### Calculated density and volume per atom across crystals of space group R3m

For 6 crystals of space group R3m, we calculated density and volume per atom with rev-vdW-DF2 as implemented in VASP 6.6.1, and the results are collected below. The mean atomic mass column is not a result of the calculations but follows from the formula.

```json
[
  {"crystal": "InSe", "density (g/cm³)": 5.38, "volume per atom (Å³)": 29.89, "mean atomic mass (u)": 96.90},
  {"crystal": "SbAs", "density (g/cm³)": 6.25, "volume per atom (Å³)": 26.15, "mean atomic mass (u)": 98.34},
  {"crystal": "GeSe", "density (g/cm³)": 5.43, "volume per atom (Å³)": 23.17, "mean atomic mass (u)": 75.80},
  {"crystal": "CSO", "density (g/cm³)": 1.63, "volume per atom (Å³)": 20.42, "mean atomic mass (u)": 20.02},
  {"crystal": "WS2", "density (g/cm³)": 7.63, "volume per atom (Å³)": 17.99, "mean atomic mass (u)": 82.65},
  {"crystal": "BN", "density (g/cm³)": 2.35, "volume per atom (Å³)": 8.78, "mean atomic mass (u)": 12.41}
]
```

Looking at the volume per atom, InSe sits at the top with 29.89 Å³, while BN is at the bottom with 8.78 Å³. If you compare crystals two at a time, the one with the larger volume per atom mostly also has the higher mean atomic mass. The tendency does not hold for InSe and SbAs. The volume per atom is 29.89 Å³ for InSe and 26.15 Å³ for SbAs, while the mean atomic mass is 96.90 u and 98.34 u respectively, so the mean atomic mass of InSe is lower.